The following 12 crystals of space group Pm that contain carbon were calculated with PBE in CP2K, and the table gives their lattice parameter b and lattice parameter a. These calculations do not establish whether all of these crystals can be made. Some exist only on paper.

<table>
<tr><th>crystal</th><th>b (Å)</th><th>a (Å)</th></tr>
<tr><td>NbMoCN</td><td>3.006</td><td>5.213</td></tr>
<tr><td>TaNb2CN2</td><td>2.928</td><td>5.234</td></tr>
<tr><td>NbWCN</td><td>3.033</td><td>5.315</td></tr>
<tr><td>HfTa2Mo3C6</td><td>3.142</td><td>5.456</td></tr>
<tr><td>HfTaC2</td><td>3.205</td><td>5.550</td></tr>
<tr><td>ZrHf3Nb2C3N3</td><td>3.229</td><td>5.610</td></tr>
<tr><td>ZrHf3C2N2</td><td>3.246</td><td>5.630</td></tr>
<tr><td>ZrHf3SiCN2</td><td>3.340</td><td>5.865</td></tr>
<tr><td>Ta2Nb4C3N3</td><td>3.007</td><td>5.931</td></tr>
<tr><td>Si6GeC</td><td>3.655</td><td>6.094</td></tr>
<tr><td>Si5Ge5C2</td><td>3.683</td><td>6.423</td></tr>
<tr><td>Si2Ge3SnPbC</td><td>4.034</td><td>6.657</td></tr>
</table>

- The largest lattice parameter b in the table belongs to Si2Ge3SnPbC (4.034 Å), the smallest to TaNb2CN2 (2.928 Å).
- The lattice parameter a and the lattice parameter b broadly rise together: a larger lattice parameter a usually comes with a larger lattice parameter b.
- A counterexample is Ta2Nb4C3N3 against HfTaC2: its lattice parameter a is larger (5.931 Å against 5.550 Å), but its lattice parameter b of 3.007 Å is smaller than the 3.205 Å of HfTaC2.